This table covers 11 crystals that contain nickel. For each crystal it gives formation energy and elastic constant C12, as calculated with HSE06 in the unnamed plane-wave code.

```
crystal              formation energy (eV/atom)  C12 (GPa)
NiMo3 (Pm-3n)                            0.1554        152
NiAu2Sn (P4/mmm)                         0.0012        151
GaNi4Ge3 (Im-3m)                        −0.1777        145
NiSi2 (fluorite)                        −0.3533        142
InNi4Ge3 (Im-3m)                        −0.0724        129
Al2NiAg (Heusler)                       −0.2866        123
InNi3 (I4/mmm)                          −0.0155        111
NiGe2 (fluorite)                        −0.1543         99
Ta2Al3Ni (P6_3/mmc)                     −0.5465         81
Nb2Al3Ni (P6_3/mmc)                     −0.5912         72
SrNiF6 (R-3m)                           −2.5817         44
```

The formation energy is highest for NiMo3 (0.1554 eV/atom). It is lowest for SrNiF6 (−2.5817 eV/atom). The table shows a tendency. As the formation energy grows, the elastic constant C12 mostly grows as well. One exception is InNi3. Its formation energy of −0.0155 eV/atom exceeds the −0.1777 eV/atom of GaNi4Ge3. Its elastic constant C12, 111 GPa, is nevertheless lower than the 145 GPa of GaNi4Ge3. The tendency also fails for NiGe2 and NiSi2. NiGe2 has the higher formation energy, with −0.1543 eV/atom compared with −0.3533 eV/atom. Its elastic constant C12 of 99 GPa is nonetheless lower than the value of 142 GPa for NiSi2.